## A table of density and volume per atom for crystals that contain lithium

We calculated the density and volume per atom for 11 crystals that contain lithium, using PET-OMat-S in UPET, and collected the results in the table that follows. Keep in mind that the mean atomic mass is fixed by the formula and isn't calculated.

```
crystal     structure  density (g/cm³)  volume per atom (Å³)  mean atomic mass (u)
LiGaTe2         P-4m2             4.53                30.386                 82.97
LiGaTe2          P3m1             4.98                27.682                 82.97
NaLi2Pb       Heusler             4.67                21.681                 61.02
LiSbS2         P2_1/m             3.69                21.672                 48.21
LiNbF6            R-3             2.82                15.721                 26.73
Li4CuAsF3      P6/mmm             3.12                13.207                 24.80
Li2Ta3MnO8        R3m             7.49                11.716                 52.83
Li3VO4         Pmn2_1             2.57                10.952                 16.97
Li2NbSbO6          R3             4.97                10.838                 32.45
LiMoC2           R-3m             4.95                10.638                 31.73
Li3PO4         Pmn2_1             2.42                 9.916                 14.47
```

Of all the crystals here, the volume per atom is largest for LiGaTe2 (P-4m2) (30.386 Å³) and smallest for Li3PO4 (9.916 Å³). Looking across the table, a higher mean atomic mass tends to come with a larger volume per atom. Compare Li2NbSbO6 with Li4CuAsF3. The mean atomic mass is higher for Li2NbSbO6 (32.45 u against 24.80 u), but the volume per atom of Li2NbSbO6 is smaller (10.838 Å³ against 13.207 Å³). Likewise, if you compare Li2Ta3MnO8 with LiNbF6, you find that the mean atomic mass of Li2Ta3MnO8 is higher, at 52.83 u versus 26.73 u, but the volume per atom of Li2Ta3MnO8 (11.716 Å³) is smaller than that of LiNbF6 (15.721 Å³). If you split the table, the 4 crystals that contain oxygen come to a mean volume per atom of 10.855 Å³, and the rest to 20.141 Å³.

These calculations don't tell us whether all of these crystals can actually be made, and some of them exist only on paper.